# Computed maximum atomic spin moment and gap between filled and empty levels of point defects in crystals that contain oxygen

The following values are calculated, not measured: maximum atomic spin moment and gap between filled and empty levels for 10 point defects in crystals that contain oxygen, obtained with r2SCAN+D3(BJ)-ATM in the unnamed code. The geometries used here come from an earlier relaxation with r2SCAN.

| crystal | crystal structure | defect | max. spin moment of an atom (μB) | gap between filled and empty levels (eV) |
|---|---|---|---|---|
| TaNbO5 | P1 | Ti-doped, cell of 42 atoms | 0.099 | 0.000 |
| Ti2ZnCdO6 | R3 | Zn vacancy, cell of 39 atoms | 0.139 | 0.000 |
| Mg2HfGeO6 | R3 | Al-doped, cell of 40 atoms | 0.137 | 0.000 |
| Y2Zr2O7 | Fd-3m | Y vacancy, cell of 43 atoms | 0.210 | 0.000 |
| Na2CO3 | C2/m | 12.5% B | 0.245 | 0.332 |
| SrBiClO2 | Cmcm | 25% Se | 0.429 | 0.612 |
| Sr2Ti3O8 | C2/m | In-doped, cell of 26 atoms | 0.472 | 0.900 |
| Ba3SrTa2O9 | P6_3/m | N-doped, cell of 30 atoms | 0.712 | 1.186 |
| Na4SeSO8 | F222 | F-doped, cell of 28 atoms | 0.217 | 1.220 |
| TiO2 | P3_121 | P-doped, cell of 27 atoms | 0.408 | 1.351 |

Crystals with a larger gap between filled and empty levels tend to have a larger maximum atomic spin moment as well, although the trend is not strict. An exception is F-doped Na4SeSO8: its gap between filled and empty levels (1.220 eV) is larger than that of SrBiClO2 with 25% Se (0.612 eV), yet its maximum atomic spin moment (0.217 μB) is smaller than that of SrBiClO2 with 25% Se (0.429 μB). The largest maximum atomic spin moment in the table belongs to N-doped Ba3SrTa2O9 (0.712 μB), and the smallest to Ti-doped TaNbO5 (0.099 μB). Averaged over the 3 crystals that contain strontium, the maximum atomic spin moment is 0.538 μB. For the rest of the table the mean is 0.208 μB.